For 11 indium vacancies, maximum shift of a host atom and outward shift of the neighbours were computed using PBE in the unnamed plane-wave code, and the results are collected below.

```
crystal     crystal structure                                                                  defect  max. shift of a host atom (Å)  mean outward shift of neighbours (Å)
InAs                     Imm2  In vacancy, +2.25% biaxial strain in the (110) plane, cell of 31 atoms                          0.339                                −0.289
Zn2InAgSe4                 Cm                                            In vacancy, cell of 31 atoms                          0.677                                −0.283
In5AsP4                   R3m                              In vacancy (site 3 of 5), cell of 29 atoms                          0.218                                −0.144
InP               zinc blende                                            In vacancy, cell of 31 atoms                          0.139                                −0.139
InPt5Pb                P4/mmm                                            In vacancy, cell of 27 atoms                          0.108                                −0.096
YIn3               Cu3Au type                                            In vacancy, cell of 31 atoms                          0.101                                −0.051
AlGa3In2N6               P3m1                              In vacancy (site 1 of 2), cell of 35 atoms                          0.201                                 0.061
AlInCu2O4               P-3m1                                            In vacancy, cell of 31 atoms                          0.201                                 0.101
In2Ni3S2                 R-3m                              In vacancy (6-fold site), cell of 27 atoms                          0.138                                 0.126
ScIn2N3                Cmc2_1                              In vacancy (site 1 of 2), cell of 23 atoms                          0.282                                 0.241
MnIn2FeO6               P-6m2                                            In vacancy, cell of 29 atoms                          0.383                                 0.305
```

Within this set, the maximum shift of a host atom cannot be read off from the outward shift of the neighbours. At 0.677 Å, the maximum shift of a host atom of the In vacancy in Zn2InAgSe4 is the largest in the set, while the In vacancy in YIn3 sits at the bottom with 0.101 Å.